For this exercise we computed the density of states near the Fermi level and mean nearest-neighbour distance of 20 crystals of two elements with LDA, using VASP, and collected the results in the following table. The mean atomic mass in the table is not a result of the calculations, since it follows directly from the chemical formula.

<table>
<tr><th>crystal</th><th>mean atomic mass (u)</th><th>DOS within 0.2 eV of the Fermi level (states/eV per atom)</th><th>mean nearest-neighbour distance (Å)</th></tr>
<tr><td>Au3Pt (I4/mmm)</td><td>196.50</td><td>0.329</td><td>2.813</td></tr>
<tr><td>AuPt (P4/mmm)</td><td>196.03</td><td>0.803</td><td>2.797</td></tr>
<tr><td>MnIr (P4/mmm)</td><td>123.58</td><td>1.166</td><td>2.572</td></tr>
<tr><td>NbTe2 (P6_3/mmc)</td><td>116.04</td><td>0.810</td><td>2.771</td></tr>
<tr><td>WAs2 (I4/mmm)</td><td>111.23</td><td>0.639</td><td>2.639</td></tr>
<tr><td>CdPd (CsCl type)</td><td>109.41</td><td>0.393</td><td>2.758</td></tr>
<tr><td>Pd5Mo (P-62m)</td><td>104.68</td><td>0.965</td><td>2.702</td></tr>
<tr><td>MgW (Cmmm)</td><td>104.07</td><td>0.548</td><td>2.679</td></tr>
<tr><td>TaCu2 (P6/mmm)</td><td>102.68</td><td>0.325</td><td>2.468</td></tr>
<tr><td>ZrRh3 (Cu3Au type)</td><td>99.99</td><td>0.865</td><td>2.744</td></tr>
<tr><td>ScIn3 (Cu3Au type)</td><td>97.35</td><td>0.485</td><td>3.112</td></tr>
<tr><td>CoRu3 (Pmm2)</td><td>90.54</td><td>1.050</td><td>2.544</td></tr>
<tr><td>HfSi2 (P6/mmm)</td><td>78.22</td><td>0.539</td><td>2.496</td></tr>
<tr><td>Hf2Ti7 (Amm2)</td><td>76.89</td><td>0.954</td><td>2.643</td></tr>
<tr><td>MgRh (CsCl type)</td><td>63.61</td><td>0.608</td><td>2.643</td></tr>
<tr><td>Fe3Ge (Cu3Au type)</td><td>60.04</td><td>1.172</td><td>2.506</td></tr>
<tr><td>LiAg (CsCl type)</td><td>57.41</td><td>0.301</td><td>2.643</td></tr>
<tr><td>LaN2 (I4/mmm)</td><td>55.64</td><td>0.641</td><td>1.672</td></tr>
<tr><td>AlCu3 (Fm-3m)</td><td>54.41</td><td>0.258</td><td>2.473</td></tr>
<tr><td>Al2Ni (C2/m)</td><td>37.55</td><td>0.407</td><td>2.446</td></tr>
</table>

As for the mean nearest-neighbour distance, the two ends of the range are marked by ScIn3 with 3.112 Å and by LaN2 with 1.672 Å. Crystals with a higher mean atomic mass tend to have a larger mean nearest-neighbour distance as well.

Not every pair follows the trend. Compare MnIr and ScIn3: the mean atomic mass is 123.58 u for MnIr and 97.35 u for ScIn3, while the mean nearest-neighbour distance is 2.572 Å and 3.112 Å, so here the mean nearest-neighbour distance is smaller for the crystal whose mean atomic mass is higher. Another counterexample is found in TaCu2 and LiAg, since TaCu2 has the higher mean atomic mass of the two (102.68 u, compared with 57.41 u for LiAg) and yet its mean nearest-neighbour distance, 2.468 Å, is smaller than the 2.643 Å of LiAg.